Crystals of two elements: mean nearest-neighbour distance, formation energy and density

For 10 crystals of two elements, the mean nearest-neighbour distance, formation energy and density were calculated with PET-OMAD-S, using UPET, and the results are collected in the following table. The column of mean atomic mass is obtained from the formula of each crystal rather than from the calculations.

<table>
<tr><th>crystal</th><th>structure</th><th>mean nearest-neighbour distance (Å)</th><th>formation energy (eV/atom)</th><th>mean atomic mass (u)</th><th>density (g/cm³)</th></tr>
<tr><td>OsC2</td><td>Pmmn</td><td>1.62</td><td>0.949</td><td>71.4</td><td>10.581</td></tr>
<tr><td>Ga2Se3</td><td>P6_122</td><td>2.39</td><td>-0.534</td><td>75.3</td><td>5.083</td></tr>
<tr><td>W7Mo</td><td>Pm-3</td><td>2.59</td><td>0.115</td><td>172.9</td><td>18.058</td></tr>
<tr><td>MgPt</td><td>P2_13</td><td>2.63</td><td>-0.654</td><td>109.7</td><td>11.470</td></tr>
<tr><td>Al4Pt</td><td>I4/m</td><td>2.69</td><td>-0.382</td><td>60.6</td><td>6.652</td></tr>
<tr><td>ZnPd3</td><td>P6_3/mmc</td><td>2.70</td><td>-0.318</td><td>96.2</td><td>11.254</td></tr>
<tr><td>Mg2Si</td><td>antifluorite</td><td>2.74</td><td>-0.163</td><td>25.6</td><td>2.016</td></tr>
<tr><td>Ti3Nb</td><td>Amm2</td><td>2.76</td><td>0.043</td><td>59.1</td><td>5.840</td></tr>
<tr><td>Li5In4</td><td>P-3m1</td><td>2.86</td><td>-0.326</td><td>54.9</td><td>4.836</td></tr>
<tr><td>ScZr3</td><td>Cu3Au type</td><td>3.16</td><td>0.003</td><td>79.7</td><td>5.949</td></tr>
</table>

Crystals with a higher mean atomic mass tend, on the whole, to have a higher density as well. Ga2Se3 departs from this tendency. Its mean atomic mass is higher than that of Al4Pt (75.3 u against 60.6 u), yet its density is lower (5.083 g/cm³ against 6.652 g/cm³).

Ga2Se3 has the heavier atoms yet the lower density. This is explained by its volume per atom, 24.6 Å³ as opposed to 15.1 Å³ for Al4Pt, since density is simply the mean atomic mass over the volume per atom. W7Mo stands at the upper end of the range, with a density of 18.058 g/cm³, and Mg2Si at the lower end, with 2.016 g/cm³.